Each of the 13 point defects in crystals that contain germanium in the table was calculated with PBEsol in Quantum ESPRESSO, and the rows give the resulting change in volume per atom, maximum gap near the Fermi level and distance to the site's neighbours.

```
crystal     crystal structure                      defect  change in volume (%)  max. gap near the Fermi level (eV)  mean distance to neighbours (Å)
AlGeP                    P3m1  Sn-doped, cell of 24 atoms                  2.02                                0.33                           2.5624
Si3GeO8                  P2/m                     6.25% P                 19.09                                1.38                           2.3047
K2Hg3Ge2S8                 C2                    6.25% Cl                  1.29                                1.07                           2.2658
Ge2SiN4                 I-42d  Sb-doped, cell of 28 atoms                  3.32                                1.35                           2.0818
GeSn3O8                  Pmmm  Sb-doped, cell of 24 atoms                  1.83                                0.23                           2.0399
GeO2                 P4_2/mnm  Sb-doped, cell of 24 atoms                  5.91                                0.79                           2.0262
HfTi2GeO8                  P3                     12.5% N                  3.21                                2.63                           1.9497
Si3Ge3N8                  P-6                     6.25% O                  1.74                                2.64                           1.9243
Si2GeN4                    Cc   O-doped, cell of 28 atoms                  1.20                                2.95                           1.8605
SiGeN2O                    Cm   F-doped, cell of 30 atoms                  1.86                                3.27                           1.8198
Cd4SiGeO8                P3m1                     6.25% F                  2.58                                0.79                           1.6564
GeC3O8                     C2                     6.25% N                  0.04                                3.53                           1.4576
Hf2GeO6                  C222   B-doped, cell of 36 atoms                 -5.17                                3.84                           1.4561
```

In most pairs of crystals, the one with the larger maximum gap near the Fermi level has the smaller distance to the site's neighbours. The tendency does not hold for HfTi2GeO8 with 12.5% N compared with Cd4SiGeO8 with 6.25% F. With 2.63 eV its maximum gap near the Fermi level is larger than the 0.79 eV of Cd4SiGeO8 with 6.25% F, while its distance to the site's neighbours of 1.9497 Å is larger than 1.6564 Å. The comparison of Si3GeO8 with 6.25% P with Sb-doped GeO2 shows yet another exception of the same kind. With 1.38 eV, Si3GeO8 with 6.25% P has the larger maximum gap near the Fermi level (against 0.79 eV for Sb-doped GeO2), and still its distance to the site's neighbours, 2.3047 Å, is larger than the 2.0262 Å obtained for Sb-doped GeO2.